## Listing of mean nearest-neighbour distances for crystals that contain indium

The table lists mean nearest-neighbour distances for 7 crystals that contain indium, calculated with revPBE+D3(BJ) in GPAW. The calculations do not produce the mean atomic mass. The formula determines it.

\begin{tabular}{lrrr}
\hline
crystal & structure & mean nearest-neighbour distance (Å) & mean atomic mass (u) \\
\hline
Al3InN4 & P3m1 & 1.91 & 31.5 \\
InP & wurtzite & 2.54 & 72.9 \\
In4SeS3 & P3m1 & 2.56 & 79.3 \\
GaInSe2 & R3m & 2.56 & 85.6 \\
AlInSbAs & Pmm2 & 2.57 & 84.6 \\
In2AsP & P-4m2 & 2.57 & 83.9 \\
In2SeS & P-6m2 & 2.59 & 85.2 \\
\hline
\end{tabular}

Crystals with a higher mean atomic mass tend to have a larger mean nearest-neighbour distance as well. Not every pair follows the rule. The mean atomic mass of GaInSe2 is higher than that of AlInSbAs, 85.6 u against 84.6 u, yet its mean nearest-neighbour distance, 2.56 Å, is smaller than that of AlInSbAs, 2.57 Å. At the top in mean nearest-neighbour distance stands In2SeS with 2.59 Å, at the bottom Al3InN4 with 1.91 Å.